## Formation energy, Young's modulus and elastic constant C11 calculated for crystals of space group I422

The table summarizes the formation energy, Young's modulus and elastic constant C11 computed for 12 crystals of space group I422, using the PET-OMat-S method as implemented in UPET.

| crystal | formation energy (eV/atom) | Young's modulus (GPa) | C11 (GPa) |
|---|---|---|---|
| ScNbPb4 | 0.03 | 65.7 | 86.70 |
| In4NiCu | −0.05 | 41.3 | 100.56 |
| MnFeGe4 | −0.06 | 171.5 | 217.14 |
| HgPdPb4 | −0.08 | 34.0 | 71.80 |
| In4CuAu | −0.08 | 12.9 | 75.03 |
| ScNbGe4 | −0.16 | 105.7 | 122.94 |
| In4CuPd | −0.19 | 36.9 | 88.52 |
| ScNbSn4 | −0.20 | 81.1 | 101.12 |
| Ga4CuIr | −0.23 | 71.4 | 139.41 |
| Al4CuRu | −0.32 | 80.0 | 113.08 |
| V2Se8I | −0.44 | 14.7 | 16.58 |
| Nb2Se8I | −0.56 | 15.3 | 17.93 |

The highest Young's modulus is found for MnFeGe4 (171.5 GPa), the lowest for In4CuAu (12.9 GPa). A higher elastic constant C11 is generally accompanied by a higher Young's modulus, although the trend is not strict. One counterexample is found in In4CuAu, whose elastic constant C11 is higher than that of Nb2Se8I (75.03 GPa against 17.93 GPa) while its Young's modulus is lower (12.9 GPa against 15.3 GPa). When the crystals are divided according to whether they contain indium, mean Young's moduli of 30.4 GPa (for the 3 that do) and 71.0 GPa (for the others) are obtained.